### The elastic constant C33, maximum zone-centre phonon frequency without LO shift and mean nearest-neighbour distance of crystals of three elements from calculation

I calculated the elastic constant C33, maximum zone-centre phonon frequency without LO shift and mean nearest-neighbour distance of 6 crystals of three elements with bond-order, using LAMMPS 22 Jul 2025, and collect the results in the table below.

```
crystal	structure	C33 (GPa)	max. phonon at Γ, no LO shift (cm⁻¹)	mean nearest-neighbour distance (Å)
Cd5Te4Se	R3m	66.90	208	2.7437
Cd2TeSe	P3m1	74.80	215	2.6634
ZnCd4Te5	R3m	69.61	221	2.7451
Cd6TeSe5	R3	72.85	225	2.6286
ZnCdTe2	P3m1	82.01	225	2.6666
Zn4CdTe5	R3m	88.20	236	2.6249
```

- I find the highest maximum zone-centre phonon frequency without LO shift for Zn4CdTe5 (236 cm⁻¹) and the lowest maximum zone-centre phonon frequency without LO shift for Cd5Te4Se (208 cm⁻¹).
- On the whole, the elastic constant C33 rises with the maximum zone-centre phonon frequency without LO shift: where the maximum zone-centre phonon frequency without LO shift is higher, the elastic constant C33 is mostly higher too.
- This does not hold for ZnCd4Te5 and Cd2TeSe. Although ZnCd4Te5 has the higher maximum zone-centre phonon frequency without LO shift (221 cm⁻¹ against 215 cm⁻¹), its elastic constant C33 (69.61 GPa) is lower than that of Cd2TeSe (74.80 GPa).